### Crystals that contain chromium: minimum direct gap and volume per atom

Listed below are 6 crystals that contain chromium with their minimum direct gap and volume per atom, as obtained from PBE+D3(BJ) calculations in VASP. Mean atomic mass: obtained from the formula, not computed.

```
crystal,mean atomic mass (u),minimum direct gap (eV),volume per atom (Å³)
CrS3 (Ama2),37.0,0.25,22.89
CrMoS4 (P-6m2),46.0,0.72,16.43
CrWO6 (Pm),41.5,2.36,14.91
CrMoO6 (Pm),30.5,2.33,14.81
CrO3 (Ama2),25.0,2.00,14.57
CrTeO6 (Pm),34.4,1.15,14.35
```

Across the table, the volume per atom ranges from 14.35 Å³ for CrTeO6 to 22.89 Å³ for CrS3. Where the volume per atom is larger, the mean atomic mass is mostly higher as well.

The tendency does not hold in every case. Compare CrS3 and CrMoS4: the former has the larger volume per atom (22.89 Å³ against 16.43 Å³), but its mean atomic mass is lower (37.0 u against 46.0 u). Although CrO3 and CrTeO6 are close in volume per atom, at 14.57 Å³ and 14.35 Å³, they differ clearly in mean atomic mass, at 25.0 u and 34.4 u.